The following table collects calculated band gaps for 8 crystals of space group Cm. We obtain them with r2SCAN+D3(BJ)-ATM in the unnamed code. A relaxation with PBE precedes these calculations and supplies the structures. We take the mean atomic mass from the chemical formula. No calculation is needed for it.

```
crystal         band gap (eV)  mean atomic mass (u)
W2MoN3                    0.0                 84.28
In8TeSeS6                 1.6                 82.34
Mg2ZnCdTe4                1.9                 92.10
Zn6Al3GaO12               2.0                 33.41
MgZn5Al3GaO12             2.3                 31.54
Mg3Zn3Al3GaO12            3.0                 27.81
Mg5ZnAl3GaO12             3.4                 24.07
Mg6Al3GaO12               3.9                 22.20
```

The mean atomic mass and the band gap tend to move in opposite directions: a higher mean atomic mass usually comes with a smaller band gap. Mg2ZnCdTe4 runs against this tendency: its mean atomic mass is higher than that of W2MoN3 (92.10 u against 84.28 u), yet its band gap is larger (1.9 eV against 0.0 eV).

Of all entries, Mg6Al3GaO12 has the largest band gap, at 3.9 eV, and W2MoN3 the smallest band gap, at 0.0 eV. The mean band gap is 2.9 eV among the 5 crystals that contain oxygen, compared with 1.2 eV among the others.

Calculations of this kind do not show whether all of these crystals can be made, and some of them exist only on paper.